## Crystals of space group R-3m, calculated formation energy, minimum direct gap and volume per atom

Calculations with r2SCAN in VASP gave the formation energy, minimum direct gap and volume per atom shown here. The set covers 14 crystals of space group R-3m. The mean atomic mass was not computed in these runs. It is set by the composition.

```
crystal     formation energy (eV/atom)  minimum direct gap (eV)  volume per atom (Å³)  mean atomic mass (u)
NaAs3                            0.245                      0.4                 34.96                    62
NaTlO2                          -1.252                      1.2                 13.40                    65
NaTlS2                          -0.690                      1.2                 22.18                    73
NbAgN2                          -0.372                      1.3                 12.59                    57
CoCuO2                          -1.136                      1.5                  9.82                    39
KBiO2                           -1.407                      2.1                 17.46                    70
NaInS2                          -1.113                      2.5                 20.93                    50
SiGe5N8                         -0.266                      2.7                  9.73                    36
Al4Br7                          -0.868                      2.8                 32.16                    61
ZnSiN2                          -0.513                      3.4                  8.56                    30
LaAgO2                          -2.428                      3.4                 19.38                    70
Cs2LiInCl6                      -1.955                      4.0                 28.19                    60
K2CdSe2O6                       -1.438                      4.7                 16.19                    40
LiScF4                          -3.801                      6.6                 11.00                    21
```

In most cases, where the mean atomic mass is higher, the volume per atom is larger. The trend fails for NaTlO2 against NaInS2. Mean atomic mass: 65 u and 50 u. Volume per atom: 13.40 Å³ and 20.93 Å³. The volume per atom of NaTlO2 is smaller despite the higher mean atomic mass. The volume per atom is largest for NaAs3 and smallest for ZnSiN2. The two values are 34.96 Å³ and 8.56 Å³.